The formation energy and band gap of selected crystals that contain oxygen, as calculated

This data set lists the formation energy and band gap of 12 crystals that contain oxygen, all calculated with LDA in VASP 6.6.1.

```
crystal      structure  formation energy (eV/atom)  band gap (eV)
ZnBe5O6             Cm                       -2.83            4.6
MgHf2ZnO6           R3                       -3.28            4.6
TiSi3O8             C2                       -3.15            4.5
Lu3YO6              Pm                       -4.06            4.3
SrZrHfPbO6       F-43m                       -3.28            3.0
MgGaInO4           R3m                       -2.38            2.2
Rb2KTaNb2O9       P3m1                       -2.94            1.9
Li4WO4          I4/mmm                       -2.16            0.4
CoGeBi2O6           R3                       -1.53            0.0
Sr2TaSnO6       P4/mmm                       -2.89            0.0
WSO6            P6/mmm                       -1.41            0.0
CaCdNi4O8        F-43m                       -1.41            0.0
```

The band gaps and formation energies in the table broadly move in opposite directions, so that a crystal with a larger band gap usually has a lower formation energy. Set against SrZrHfPbO6, ZnBe5O6 breaks the pattern: with 4.6 eV its band gap is larger than the 3.0 eV of SrZrHfPbO6, but with -2.83 eV/atom its formation energy is higher than the -3.28 eV/atom of SrZrHfPbO6.